**Maximum atomic spin moment and maximum gap near the Fermi level of point defects in crystals that contain aluminium**

For 18 point defects in crystals that contain aluminium I calculated the maximum atomic spin moment and maximum gap near the Fermi level with PBE+D3, using CP2K 2026.2, and collected the results below. The geometries used here were relaxed with PBE first.

```
crystal     crystal structure                                                                     defect  max. spin moment of an atom (μB)  max. gap near the Fermi level (eV)
AlBPN                    P3m1  B-on-P antisite, −1% biaxial strain in the (0001) plane, cell of 36 atoms                               0.0                               0.819
Al2GaInO6                  R3                                                 Cd-doped, cell of 40 atoms                               0.1                               2.695
AlBN2                   P-4m2                                                 Zn-doped, cell of 32 atoms                               0.2                               2.980
CaLaAlO4                 I4mm                                               Ca vacancy, cell of 34 atoms                               0.2                               3.165
Al2AsP                    R3m                                                P vacancy, cell of 27 atoms                               0.2                               0.919
AlInP2                    R3m                                                 Pb-doped, cell of 28 atoms                               0.3                               0.779
Al3As2P                  Imm2                                               As vacancy, cell of 29 atoms                               0.3                               0.747
AlN                  wurtzite                                          Al interstitial, cell of 37 atoms                               0.3                               1.741
LiAlS2                   P3m1                 Al-on-S antisite (next to 3 Al and 1 Li), cell of 36 atoms                               0.4                               0.901
Li2AlGaTe4                I-4                                                                     25% Br                               0.5                               0.769
Al2TeSe                     –                                          Bi-doped, sheet, cell of 48 atoms                               0.5                               1.234
Al2S3                    P6_1                                 Al vacancy (5-fold site), cell of 29 atoms                               0.5                               1.327
Al5AsP4                   R3m                                 Al vacancy (site 3 of 5), cell of 69 atoms                               0.6                               1.117
Al3GaO6                    R3                                                 Ge-doped, cell of 40 atoms                               0.6                               2.930
AlAs              zinc blende                                        Al-on-As antisite, cell of 32 atoms                               0.7                               0.559
AlInO3                    R32                                                                    4.17% N                               0.8                               1.063
Al2P3H3O9              P6_3/m                                                  N-doped, cell of 34 atoms                               0.9                               4.188
LiAlO2               P4_12_12                                                                    12.5% N                               0.9                               2.760
```

The maximum gap near the Fermi level runs from 0.559 eV for the Al-on-As antisite in AlAs up to 4.188 eV for N-doped Al2P3H3O9. I don't see any clear relation between maximum gap near the Fermi level and maximum atomic spin moment in this table. For the 6 crystals that contain oxygen, the maximum gap near the Fermi level averages 2.800 eV. The others average 1.158 eV. A similar maximum gap near the Fermi level doesn't mean a similar maximum atomic spin moment. Zn-doped AlBN2 has 2.980 eV and Ge-doped Al3GaO6 has 2.930 eV, but their maximum atomic spin moment comes out at 0.2 μB and 0.6 μB.